### Computed elastic constant C11, elastic constant C13, maximum zone-centre phonon frequency without LO shift and elastic constant C12 for crystals of space group R3 that contain oxygen

Calculated values, MACE-MPA-0 in MACE: elastic constant C11, elastic constant C13, maximum zone-centre phonon frequency without LO shift and elastic constant C12 for 13 crystals of space group R3 that contain oxygen, one row per crystal.

```
crystal        C11 (GPa)  C13 (GPa)  max. phonon at Γ, no LO shift (cm⁻¹)  C12 (GPa)
HfZn2SnO6            277         71                                703.47        108
BaAl2SnO6            294         49                                677.51        112
NiSnBi2O6            199         51                                601.44        114
LaSc2TiO6            221         93                                576.32        121
InCuGe2O6            286         72                                602.64        129
YTiAl2O6             326        111                                685.67        165
La2GaInO6            197         85                                554.56        116
MgSc2HfO6            280         90                                649.78        124
Hf2ZnCuO6            230         96                                610.01        181
Mg4SiGeSn2O12        331        109                                727.07        120
Ti2ZnCdO6            282         90                                686.87        142
VAl3O6               394        125                                674.87        168
LaAlGa2O6            295         93                                675.78        141
```

I see a tendency for the maximum zone-centre phonon frequency without LO shift to be higher where the elastic constant C11 is higher. I note VAl3O6 as an exception. Against HfZn2SnO6, it has the higher elastic constant C11 (394 GPa against 277 GPa), while its maximum zone-centre phonon frequency without LO shift is lower (674.87 cm⁻¹ against 703.47 cm⁻¹).

I split the table: the 3 crystals that contain lanthanum average 602.22 cm⁻¹ in maximum zone-centre phonon frequency without LO shift, the remaining ones 661.93 cm⁻¹. The maximum zone-centre phonon frequency without LO shift runs from 554.56 cm⁻¹ for La2GaInO6 up to 727.07 cm⁻¹ for Mg4SiGeSn2O12.